Listed: change in volume per atom and substitution energy of 19 point defects in crystals that contain tantalum, computed with r2SCAN in VASP.

| crystal | crystal structure | defect | change in volume (%) | substitution energy (eV) |
|---|---|---|---|---|
| TaAl4Ir5 | P4/mmm | Nb-doped, cell of 40 atoms | 0.02 | 0.006 |
| Ta4As3P | C2 | Sb-doped, cell of 32 atoms | 1.37 | 1.814 |
| Ba2TaBiO6 | R-3 | Pb-doped, cell of 40 atoms | -0.27 | 0.846 |
| Sr2TiTaO6 | P4/mmm | Hf-doped, cell of 40 atoms | 1.67 | -0.579 |
| Zr2TaC2N | I4/mmm | Ti-doped, cell of 30 atoms | -1.39 | 0.166 |
| Ti2Ta2Si3Ge | Pm | In-doped, cell of 32 atoms | 1.48 | 0.856 |
| TaP | I4_1md | V-doped, cell of 36 atoms | -0.70 | 0.523 |
| ScTaN2 | P6_3/mmc | C-doped, cell of 32 atoms | 0.58 | 2.129 |
| TaNb3P4 | C2 | Pb-doped, cell of 32 atoms | 2.49 | 4.739 |
| TaNb2VN4 | Pmm2 | Ti-doped, cell of 32 atoms | -0.72 | -0.517 |
| TaVO5 | P4/nmm | Ti-doped, cell of 28 atoms | 1.10 | 0.550 |
| Li2TaSbO6 | R3 | Hf-doped, cell of 40 atoms | 1.13 | 1.056 |
| TaCo3 | Cu3Au type | W-doped, cell of 32 atoms | -0.46 | 0.739 |
| TiTaC2 | P4/mmm | Zr-doped, cell of 32 atoms | 1.16 | -0.148 |
| TaNbP2 | C2 | Zr-doped, cell of 36 atoms | 0.82 | -0.465 |
| TaNbC | P3m1 | V-doped, cell of 27 atoms | -1.14 | 0.378 |
| TaN | WC type | Zr-doped, cell of 36 atoms | 0.76 | -0.163 |
| TaNbC2 | R-3m | W-doped, cell of 28 atoms | -0.55 | 1.876 |
| Cs3TaO8 | I-42m | Cl-doped, cell of 24 atoms | 10.05 | -0.523 |

At 10.05 %, the change in volume per atom of Cl-doped Cs3TaO8 is the largest in the table. The smallest is that of Ti-doped Zr2TaC2N, at -1.39 %. The substitution energy and the change in volume per atom vary independently of each other in this set, as far as can be seen. The 5 crystals that contain oxygen have a mean change in volume per atom of 2.74 %, the others a mean of 0.27 %. The defects are neutral. Their energies are for atoms exchanged with the pure elements.